# Surface energy and density of states near the Fermi level for a set of films that contain tungsten

Calculated values of surface energy and density of states near the Fermi level are reported here for 9 films that contain tungsten. All calculations used PBEsol as implemented in VASP.

```
crystal,crystal structure,film,surface energy (J/m²),DOS within 0.2 eV of the Fermi level (states/eV per atom)
TaWN2(11-20),P3m1,9.1 Å,1.36,0.4
TiWN2(10-10),P-3m1,7.3 Å,2.42,0.5
HfNi4W(100),C2/m,11.7 Å,2.61,0.7
W2MoSi6(110),Fmmm,5.9 Å,2.76,0.5
WMoN(110),I4_1md,6.0 Å,3.05,0.8
TaW2Mo3(010),Cmm2,6.7 Å,3.26,0.8
WMoC(11-20),P3m1,7.6 Å,3.51,0.7
ReW3(0001),R-3m,3.6 Å,3.62,1.2
TiW2(0001),CdI2 type,13.7 Å,3.97,1.0
```

The data show a tendency for density of states near the Fermi level to increase with surface energy: entries with a higher surface energy mostly have a higher density of states near the Fermi level. Compared with WMoN(110), WMoC(11-20) has a higher surface energy (3.51 J/m² against 3.05 J/m²) but a lower density of states near the Fermi level (0.7 states/eV per atom against 0.8 states/eV per atom), contrary to the tendency.

The mean density of states near the Fermi level is 0.6 states/eV per atom among the 3 crystals that contain nitrogen and 0.8 states/eV per atom among the rest. ReW3(0001) has the highest density of states near the Fermi level, at 1.2 states/eV per atom. TaWN2(11-20) has the lowest, at 0.4 states/eV per atom.